### Computed effective electron mass and band gap for crystals that contain oxygen

This table contains effective electron mass and band gap of 8 crystals that contain oxygen, computed at the PBE+D3(BJ) level with Quantum ESPRESSO. Before these calculations, the structures were relaxed with PBE.

| crystal | electron mass (mₑ) | band gap (eV) |
|---|---|---|
| Cu2O (Pn-3m) | 0.941 | 0.490 |
| CdAs2O6 (P-31m) | 0.247 | 1.910 |
| CaAs2O6 (P-31m) | 0.463 | 3.281 |
| MgCdC2O6 (R-3) | 0.896 | 3.511 |
| Na2CO3 (C2/m) | 0.613 | 3.874 |
| Li3NO4 (Pnma) | 1.834 | 5.373 |
| SiO2 (C2) | 0.582 | 5.653 |
| Si2CO6 (C2) | 0.534 | 6.005 |

No clear relation between the effective electron mass and the band gap is seen in this table. Of the listed crystals, Si2CO6 has the largest band gap, at 6.005 eV, and Cu2O the smallest, at 0.490 eV.